Listed below are 19 crystals that contain magnesium together with their band gap, formation energy and mean nearest-neighbour distance. These quantities were computed with PBE+D3(BJ), and the calculations were run in VASP.

| crystal | structure | band gap (eV) | formation energy (eV/atom) | mean nearest-neighbour distance (Å) |
|---|---|---|---|---|
| Mg10GeBi | C2 | 0.00 | -0.0411 | 3.03 |
| Mg10GaBi | C2 | 0.00 | -0.0462 | 3.05 |
| MgSiI2O2 | Pmm2 | 0.00 | -1.6082 | 2.18 |
| MgSnN2 | R3m | 0.00 | -0.3577 | 2.05 |
| MgGeI2O2 | Pmm2 | 0.00 | -1.4011 | 2.27 |
| Mg2SbBr | R3m | 0.00 | -0.5645 | 2.72 |
| MgCrPCl | R3m | 0.00 | -0.6680 | 2.49 |
| Mg2CdSn5O8 | Pm | 0.19 | -1.5450 | 2.11 |
| MgPbO2 | Amm2 | 0.71 | -1.6391 | 2.15 |
| Mg2SiSe6S | R3 | 0.91 | -0.5333 | 2.33 |
| NaMgP | P6_3mc | 0.94 | -0.4536 | 2.62 |
| MgSeO | R3 | 1.40 | -1.4323 | 1.99 |
| MgAl2SiO6 | P-3m1 | 1.41 | -2.7156 | 1.80 |
| MgGeO2 | P4mm | 1.50 | -1.6925 | 2.00 |
| CaMgPI | R3m | 1.83 | -1.2592 | 2.79 |
| Mg3CdO4 | P-43m | 2.10 | -2.2728 | 2.01 |
| Mg3PbO4 | I4mm | 2.65 | -1.9994 | 2.04 |
| MgTiO3 | P4mm | 2.88 | -2.7875 | 1.88 |
| Mg2SiO4 | spinel | 5.02 | -2.8860 | 1.78 |

Crystals with a higher formation energy generally have a larger mean nearest-neighbour distance as well, although the relation is not strict. MgSnN2 and CaMgPI do not follow the tendency. The formation energy is -0.3577 eV/atom for MgSnN2 and -1.2592 eV/atom for CaMgPI, so higher for MgSnN2, while the mean nearest-neighbour distance of MgSnN2 (2.05 Å) is smaller than that of CaMgPI (2.79 Å). In the comparison of MgSeO with MgPbO2, the expected relation is again not observed: MgSeO shows the higher formation energy (-1.4323 eV/atom versus -1.6391 eV/atom), and yet its mean nearest-neighbour distance of 1.99 Å is smaller than the value of 2.15 Å for MgPbO2. Of all the entries, Mg10GaBi shows the largest mean nearest-neighbour distance (3.05 Å), while Mg2SiO4 shows the smallest mean nearest-neighbour distance (1.78 Å).